Crystals of two elements: elastic constant C11, c-axis Drude plasma energy and c-axis product of resistivity and mean free path

Ran 9 crystals of two elements in VASP with PBEsol. The table lists the resulting elastic constant C11, c-axis Drude plasma energy and c-axis product of resistivity and mean free path.

| crystal | structure | C11 (GPa) | c-axis Drude plasma energy (eV) | c-axis product of resistivity and mean free path (×10⁻¹⁶ Ω m²) |
|---|---|---|---|---|
| NiRh2 | P-3m1 | 489.1 | 7.40 | 3.96 |
| Ti2In | P6_3/mmc | 196.6 | 4.63 | 5.92 |
| AlNi | P4/mmm | 220.6 | 7.14 | 7.30 |
| PtRu5 | P-6m2 | 592.0 | 5.93 | 7.87 |
| Nb2W3 | R-3m | 402.7 | 6.85 | 8.08 |
| LiAg | I4_1/amd | 60.5 | 7.86 | 8.26 |
| Li2Ag | P6/mmm | 53.7 | 6.79 | 9.11 |
| AlCu | NiAs type | 181.7 | 6.52 | 11.46 |
| InBi | P4/nmm | 66.5 | 3.28 | 35.71 |

Elastic constant C11 runs from 53.7 GPa for Li2Ag up to 592.0 GPa for PtRu5. Trend: higher elastic constant C11, smaller c-axis product of resistivity and mean free path. It holds for most rows, not all. Compare PtRu5 and Ti2In. PtRu5 has the higher elastic constant C11, 592.0 GPa against 196.6 GPa. But its c-axis product of resistivity and mean free path is larger, 7.87 ×10⁻¹⁶ Ω m² against 5.92 ×10⁻¹⁶ Ω m².